Listed below are 8 crystals that contain iodine together with their mean nearest-neighbour distance and band gap. All values were calculated with r2SCAN using GPAW.

```
crystal	structure	mean nearest-neighbour distance (Å)	band gap (eV)
CuI	wurtzite	2.6163	1.7
CsNaHI	P4mm	2.7029	3.5
CsRbPdIBr5	Imm2	2.8118	0.5
SrCaAsI	Pmm2	2.9458	1.1
CsAsI4	Cmmm	3.0206	1.2
InAgI2	I4/mcm	3.0742	1.0
NaLi3I4	Pm-3m	3.0807	4.8
TlI	CsCl type	3.6740	2.0
```

Among the listed crystals, the band gap is largest for NaLi3I4, at 4.8 eV, and smallest for CsRbPdIBr5, at 0.5 eV. Between mean nearest-neighbour distance and band gap, no clear connection can be made out for these crystals. InAgI2 and NaLi3I4 are almost alike in mean nearest-neighbour distance (3.0742 Å, 3.0807 Å) but clearly apart in band gap (1.0 eV, 4.8 eV).